Using the unnamed code with r2SCAN, we obtained the c-axis Drude plasma energies of 12 crystals that contain titanium, listed below. Unlike the other columns, the mean atomic mass follows from the composition.

| crystal | structure | c-axis Drude plasma energy (eV) | mean atomic mass (u) |
|---|---|---|---|
| ZrHfTiN3 | I4mm | 3.95 | 59.9 |
| LiTiS2 | P-3m1 | 1.56 | 29.7 |
| TiNbC | R3m | 4.88 | 50.9 |
| TiGa3 | P4/mmm | 5.21 | 64.3 |
| TiAl2Co | P4/mmm | 4.70 | 40.2 |
| TiAl3 | P4/mmm | 5.42 | 32.2 |
| Ti2In | P6_3/mmc | 4.41 | 70.2 |
| TiTaNbRu3 | P4mm | 4.14 | 104.2 |
| TiTa2Ru3 | P4/mmm | 5.84 | 118.8 |
| TiTaCN | P4/mmm | 7.58 | 63.7 |
| TiAlRu2 | P4/mmm | 4.53 | 69.2 |
| Zr2TiN3 | P-3m1 | 7.28 | 45.4 |

The c-axis Drude plasma energy ranges from 1.56 eV for LiTiS2 to 7.58 eV for TiTaCN. Across these crystals, the mean atomic mass gives little guide to the c-axis Drude plasma energy. On average, the c-axis Drude plasma energy is 6.27 eV for the 3 crystals that contain nitrogen and 4.52 eV for the others.